The table lists the Fermi velocity, density of states near the Fermi level and volume per atom of 12 crystals that contain copper, calculated with revPBE in GPAW. The column for mean atomic mass follows from the formula of each crystal and does not depend on the calculations.

| crystal | structure | mean Fermi velocity (×10⁵ m/s) | mean atomic mass (u) | DOS within 0.2 eV of the Fermi level (states/eV per atom) | volume per atom (Å³) |
|---|---|---|---|---|---|
| Al2Cu | CdI2 type | 9.56 | 39.2 | 0.28 | 15.04 |
| ZnCu2 | I4/mmm | 10.79 | 64.2 | 0.30 | 13.07 |
| AlCu2Ag | F-43m | 12.27 | 65.5 | 0.28 | 14.52 |
| NiCu2Ag | F-43m | 5.57 | 73.4 | 0.48 | 13.55 |
| Ni2CuSn | F-43m | 5.85 | 74.9 | 0.59 | 13.76 |
| ZrCu | CsCl type | 3.02 | 77.4 | 1.23 | 17.83 |
| CuRu | P4/mmm | 3.54 | 82.3 | 1.46 | 13.35 |
| Cu2AgSn | F-43m | 11.40 | 88.4 | 0.23 | 16.92 |
| TiTaCu2 | Heusler | 1.97 | 89.0 | 1.19 | 15.14 |
| Cu2Pt | P-3m1 | 7.93 | 107.4 | 0.38 | 13.75 |
| CuIr | R-3m | 3.47 | 127.9 | 1.24 | 13.66 |
| CuAuPtSn | F-43m | 8.52 | 143.6 | 0.42 | 17.30 |

Crystals with a higher Fermi velocity mostly have a lower density of states near the Fermi level. Compared with TiTaCu2, CuRu has a higher Fermi velocity (3.54 ×10⁵ m/s against 1.97 ×10⁵ m/s) but a higher density of states near the Fermi level (1.46 states/eV per atom against 1.19 states/eV per atom), which runs against the trend.